**Crystals that contain gallium: band gaps**

For 9 crystals that contain gallium, the band gaps were calculated with LDA, using Quantum ESPRESSO. The results are gathered in the table below. The crystal structures were relaxed beforehand with PBEsol, a different method from the one used for these values. We should keep in mind that the mean atomic mass is taken from the formula. It is not a calculated result.

```
crystal      structure  mean atomic mass (u)  band gap (eV)
GaInCu2O4        P-3m1                  47.0          0.483
GaN          rock salt                  41.9          0.418
LiGaO2            R-3m                  27.2          4.000
AlGaInSb3         P3m1                  96.1          0.000
AlGaIn2S6        P-6m2                  51.9          0.208
Ga2In4Sb3P3       P3m1                  88.1          0.000
Ga2SbP             R3m                  73.0          0.000
Y4Sc3GaN8         P2/m                  42.0          0.153
GaAs          wurtzite                  72.3          0.261
```

There is a tendency in the table for the band gap to be smaller where the mean atomic mass is higher. The tendency is not without exceptions. Compare GaAs with Y4Sc3GaN8: the mean atomic mass of GaAs, 72.3 u, is higher than the 42.0 u of Y4Sc3GaN8, and yet the band gap of GaAs, 0.261 eV, is larger than that of Y4Sc3GaN8, 0.153 eV.